Calculated values for crystals of space group P-4m2: formation energy, effective electron mass and minimum direct gap

For 11 crystals of space group P-4m2, the formation energy, effective electron mass and minimum direct gap were computed with VASP using HSE06. The values are collected in the table below. Unlike the other columns, the mean atomic mass requires no calculation, since it is fixed by the formula.

| crystal | mean atomic mass (u) | formation energy (eV/atom) | electron mass (mₑ) | minimum direct gap (eV) |
|---|---|---|---|---|
| Al3CuAs2Se2 | 56.5 | -0.72 | 0.4 | 2.08 |
| AlAgTe2 | 97.5 | -0.47 | 0.1 | 1.45 |
| GaBN2 | 27.1 | -0.60 | 0.4 | 4.89 |
| Al3CuAs2Te2 | 68.7 | -0.56 | 0.4 | 1.62 |
| Zn2SeO | 56.4 | -1.07 | 0.2 | 1.49 |
| HgPbTe2 | 165.7 | -0.22 | 0.2 | 1.35 |
| Be4Te3Se | 62.2 | -0.58 | 0.4 | 2.60 |
| HgPbS2 | 118.0 | -0.24 | 0.3 | 1.66 |
| MgZn3Se4 | 67.0 | -1.00 | 0.1 | 2.60 |
| Zn2SeS | 60.4 | -0.90 | 0.2 | 2.69 |
| Zn3HgSe4 | 89.1 | -0.72 | 0.1 | 1.47 |

A higher mean atomic mass generally goes along with a smaller minimum direct gap in this table. A comparison of MgZn3Se4 with Zn2SeO runs the other way. With 67.0 u against 56.4 u, the mean atomic mass of MgZn3Se4 is higher, while its minimum direct gap, 2.60 eV against 1.49 eV, is larger. The 3 crystals that contain mercury have a mean minimum direct gap of 1.49 eV, compared with 2.43 eV for the rest.